Calculations with PET-OMat-S in UPET 0.3.1 gave the maximum zone-centre phonon frequency without LO shift, minimum optical phonon frequency and density of the 8 crystals of space group P-43m that contain arsenic listed here.

```
crystal	max. phonon at Γ, no LO shift (cm⁻¹)	min. optical phonon at Γ (cm⁻¹)	density (g/cm³)
Fe4As	364.52	-91.27	6.37
Ga4Sb3As	221.44	54.49	5.25
AlIn3As4	310.68	50.62	4.98
Mg3Fe3As4	292.29	84.34	4.84
Ga4As3P	320.36	72.93	4.81
Ga3AlAs4	341.09	73.17	4.68
AlB3As4	622.08	143.30	4.55
Al4As3P	385.50	97.89	3.30
```

At 143.30 cm⁻¹, AlB3As4 showed the highest minimum optical phonon frequency of the table. Fe4As showed the lowest minimum optical phonon frequency, at -91.27 cm⁻¹. A higher density generally went together with a lower minimum optical phonon frequency. Against this tendency, the minimum optical phonon frequency of Ga4Sb3As (54.49 cm⁻¹) was higher than that of AlIn3As4 (50.62 cm⁻¹), even though its density was higher (5.25 g/cm³ against 4.98 g/cm³). Averaged over the 4 crystals that contain aluminium, the minimum optical phonon frequency was 91.25 cm⁻¹. For the remaining crystals the mean was 30.12 cm⁻¹. For the phonon frequencies below, imaginary modes were recorded with a negative sign. The presence of such a mode showed that the structure did not correspond to a stable form.